# Density of states near the Fermi level, density and formation energy of crystals of space group P3m1

Here you find 9 crystals of space group P3m1 with their density of states near the Fermi level, density and formation energy, all calculated with LDA using Quantum ESPRESSO.

| crystal | DOS within 0.2 eV of the Fermi level (states/eV per atom) | density (g/cm³) | formation energy (eV/atom) |
|---|---|---|---|
| GaIn2AsN2 | 0.091 | 6.511 | −0.1761 |
| InCuAg | 0.224 | 9.972 | 0.0638 |
| CoNiRuSi6 | 0.337 | 5.449 | −0.4782 |
| Si2GeSnC2 | 0.132 | 5.008 | 0.3826 |
| HfSiSnC | 0.387 | 8.147 | 0.3598 |
| HfTiWN3 | 0.433 | 12.519 | −1.5352 |
| TiAgIrRu | 1.293 | 12.828 | 0.0637 |
| GeSnPb2C2 | 0.409 | 8.425 | 1.0615 |
| GaSb2AsP2 | 0.255 | 4.739 | 0.1553 |

The density of states near the Fermi level ranges from 0.091 states/eV per atom for GaIn2AsN2 up to 1.293 states/eV per atom for TiAgIrRu. I see a tendency for density and density of states near the Fermi level to go up together, with some exceptions. Compare GaIn2AsN2 with GaSb2AsP2: with density values of 6.511 g/cm³ and 4.739 g/cm³, the density of GaIn2AsN2 is higher. Its density of states near the Fermi level, however, is lower, at 0.091 states/eV per atom against 0.255 states/eV per atom.